## Films that contain carbon: mean nearest-neighbour distance, ionisation energy, electron affinity and surface energy

The values of mean nearest-neighbour distance, ionisation energy, electron affinity and surface energy in the table come from PBE calculations in GPAW 26.7.0 on 7 films that contain carbon.

```
crystal        crystal structure   film  mean nearest-neighbour distance (Å)  ionisation energy (eV)  electron affinity (eV)  surface energy (J/m²)
Al2CS(11-20)                P3m1  3.5 Å                                1.965                    5.26                     3.5                  0.901
HfSiC2(11-20)                R3m  5.0 Å                                1.936                    3.69                     3.6                  1.735
Ga2CS(11-20)                 R3m  8.8 Å                                2.082                    4.98                     4.3                  0.967
SiC(11-20)                 P-6m2  9.3 Å                                1.707                    5.02                     4.3                  1.716
Si3GeC4(010)                  Cm  5.7 Å                                1.721                    4.87                     4.3                  1.002
WSiC2(11-20)                 R3m  6.2 Å                                1.888                    4.68                     4.6                  1.930
Si2C(100)                   Imm2  8.1 Å                                1.950                    5.16                     5.0                  1.562
```

At 5.26 eV, the ionisation energy of Al2CS(11-20) exceeds that of every other crystal here, and at 3.69 eV, the ionisation energy of HfSiC2(11-20) falls below all the rest. Crystals with a higher surface energy mostly have a lower ionisation energy. One exception involves SiC(11-20) and Si3GeC4(010). The surface energy of SiC(11-20) is higher (1.716 J/m² against 1.002 J/m²), but its ionisation energy is higher (5.02 eV against 4.87 eV). The comparison of Si2C(100) with Ga2CS(11-20) gives a further exception. With 1.562 J/m² against 0.967 J/m², Si2C(100) has the higher surface energy, while its ionisation energy of 5.16 eV is higher than the 4.98 eV of Ga2CS(11-20). Despite a similar surface energy, 1.735 J/m² for HfSiC2(11-20) and 1.716 J/m² for SiC(11-20), the two differ clearly in the ionisation energy: 3.69 eV against 5.02 eV.